**Table of maximum atomic spin moments for crystals that contain palladium**

We calculated the maximum atomic spin moments of 12 crystals that contain palladium with PBE. The runs were done in VASP 6.6.1. The table shows the results. Note on the mean atomic mass: it is taken from the formula. It was not calculated.

```
crystal               max. spin moment of an atom (μB)  mean atomic mass (u)
CoPd5Bi2 (Pmma)                                   1.79                   126
Mn2AuPd (Pmmm)                                    3.73                   103
MnFePdPt (Pmmm)                                   3.69                   103
BaNiPd3C (Pnma)                                   0.00                    88
Fe2Co2NiPd3 (P2/m)                                2.95                    76
Co2Pd (CdI2 type)                                 1.80                    75
CrCuPdAs (I4_1/amd)                               2.84                    74
Fe2Pd (P-3m1)                                     2.81                    73
Hf2V2Pd4Si7 (I4/mmm)                              0.28                    72
Co3Pd (R-3m)                                      1.77                    71
Ni3Pd (C2/m)                                      0.73                    71
Mn7Cu17Pd4 (P4mm)                                 3.78                    68
```

In this table, the maximum atomic spin moment does not follow the mean atomic mass in any clear way. The mean maximum atomic spin moment is 3.73 μB for the crystals that contain manganese. There are 3 of them. The mean for all other crystals is 1.66 μB. Fe2Pd and Hf2V2Pd4Si7 are close in mean atomic mass (73 u and 72 u). They are far apart in maximum atomic spin moment (2.81 μB and 0.28 μB).